Computed density of states near the Fermi level and degree of spin polarisation near the Fermi level of selected crystals of space group P4/mmm that contain nitrogen

For 7 crystals of space group P4/mmm that contain nitrogen, the density of states near the Fermi level and degree of spin polarisation near the Fermi level were calculated with PBEsol using Quantum ESPRESSO, and the results are given below. The crystal structures had been relaxed with PBE before these calculations. The mean atomic mass was not calculated with the method above. It follows from the chemical formula.

| crystal | mean atomic mass (u) | DOS within 0.2 eV of the Fermi level (states/eV per atom) | degree of spin polarisation (%) |
|---|---|---|---|
| ZrCrN2 | 42.8 | 0.374 | 30.1 |
| Mn6Ga2CN | 49.5 | 0.759 | 34.4 |
| Cr6PdRuN2 | 54.7 | 1.091 | 15.8 |
| Cu6PdRuN2 | 61.7 | 0.504 | 64.3 |
| HfCrCN | 64.1 | 0.463 | 47.7 |
| HfVN2 | 64.4 | 0.738 | 46.1 |
| HfCrN2 | 64.6 | 0.352 | 25.7 |

For these crystals, knowing the mean atomic mass says little about the degree of spin polarisation near the Fermi level.